Calculations with PBEsol in Quantum ESPRESSO give the ionisation energy, electron affinity and minimum direct gap of the 8 sheets that contain indium listed below.

```
crystal,ionisation energy (eV),electron affinity (eV),minimum direct gap (eV)
In2SbBr,4.61,3.518,1.362
GaIn2Te3,5.39,3.836,1.569
In2Te3,4.85,4.213,0.746
GaIn2Se3,5.92,4.279,1.772
GaIn2S3,6.24,4.310,2.051
MgIn2Se4,5.30,4.550,0.761
NaInI4,6.27,4.786,1.595
InClO,7.68,4.928,2.980
```

InClO has the largest minimum direct gap in the table, 2.980 eV, and In2Te3 has the smallest, at 0.746 eV. The minimum direct gap and the ionisation energy tend to rise together: a larger minimum direct gap usually comes with a higher ionisation energy. In2SbBr and In2Te3 go against the tendency. With 1.362 eV against 0.746 eV, the minimum direct gap of In2SbBr is larger, while its ionisation energy, 4.61 eV, is lower than that of In2Te3, 4.85 eV.